# Calculated maximum gap near the Fermi level and maximum atomic spin moment of point defects in crystals that contain oxygen

This table covers 8 point defects in crystals that contain oxygen. The maximum gap near the Fermi level and maximum atomic spin moment shown for each were calculated with WC, with GPAW as the code. For the structures, we relied on a prior relaxation with r2SCAN.

```
crystal  crystal structure                                      defect  max. gap near the Fermi level (eV)  max. spin moment of an atom (μB)
TiSiO4               F-43m                  Ga-doped, cell of 24 atoms                               4.183                             0.046
WO3                 P6/mmm                                    16.7% Pt                               0.447                             0.544
NaReO4              I4_1/a                                     12.5% N                               2.186                             0.249
AlBO3                 R-3c                  Zn-doped, cell of 40 atoms                               5.330                             0.124
Ta2O5                 Pmmn                                      25% Al                               1.002                             0.616
Sn2SO3                R-3m  Sn vacancy (6-fold site), cell of 23 atoms                               1.695                             0.504
ScAl3O6                 R3                                     16.7% N                               3.325                             0.266
NaHO                P2_1/m                 H vacancy, cell of 23 atoms                               2.678                             0.470
```

For the maximum atomic spin moment, the range runs from 0.046 μB for Ga-doped TiSiO4 up to 0.616 μB for Ta2O5 with 25% Al. Crystals with a larger maximum atomic spin moment tend to have a smaller maximum gap near the Fermi level, though not in every case. One exception is Zn-doped AlBO3 compared with Ga-doped TiSiO4: Zn-doped AlBO3 has the larger maximum atomic spin moment of the two (0.124 μB against 0.046 μB), yet its maximum gap near the Fermi level is larger (5.330 eV against 4.183 eV).